The elastic constant C11, density and estimated Vickers hardness of 17 crystals of space group P3m1 were calculated with PBEsol. The program was VASP. The results are in the table.

| crystal | C11 (GPa) | density (g/cm³) | estimated Vickers hardness (GPa) |
|---|---|---|---|
| B3PN2 | 464.53 | 3.3 | 28.6 |
| GaIn2N3 | 239.17 | 6.7 | 9.3 |
| Al2GaPN2 | 202.67 | 3.7 | 8.7 |
| AlBP2 | 200.55 | 2.6 | 10.8 |
| Al3Ga3AsP5 | 151.55 | 3.5 | 7.0 |
| Ga5InP6 | 148.66 | 4.3 | 7.2 |
| Al3AsPN | 136.87 | 3.2 | 5.7 |
| AlGa2As2N | 134.67 | 5.0 | 5.9 |
| AlGaIn2P4 | 127.70 | 4.1 | 5.7 |
| Ga6Sb2AsP3 | 126.94 | 4.9 | 6.1 |
| Al6Sb2AsP3 | 125.70 | 3.4 | 5.6 |
| GaIn2As2P | 109.63 | 5.2 | 4.8 |
| Ga3InSb2As2 | 99.01 | 5.5 | 4.6 |
| AlGa2Sb3 | 98.34 | 5.1 | 4.6 |
| Al5BSb6 | 96.28 | 4.4 | 4.4 |
| In3SbP2 | 91.94 | 5.2 | 3.9 |
| In6Sb2AsP3 | 88.97 | 5.3 | 3.6 |

Of all the crystals, B3PN2 has the highest estimated Vickers hardness. It is 28.6 GPa. At the other end stands In6Sb2AsP3, with 3.6 GPa. The estimated Vickers hardness and the elastic constant C11 mostly rise together. A crystal with a higher estimated Vickers hardness usually has a higher elastic constant C11. Not every pair follows the trend. Take Ga6Sb2AsP3 and Al3AsPN, with an estimated Vickers hardness of 6.1 GPa and 5.7 GPa. The elastic constant C11 values are 126.94 GPa and 136.87 GPa. So the elastic constant C11 of Ga6Sb2AsP3 is lower, against the trend. On average, the estimated Vickers hardness is 14.6 GPa for the crystals that contain boron, of which there are 3. It is 5.9 GPa for the rest. Going down the group in Al6Sb2AsP3 5.6 GPa, Ga6Sb2AsP3 6.1 GPa, In6Sb2AsP3 3.6 GPa, the estimated Vickers hardness does not follow a single trend.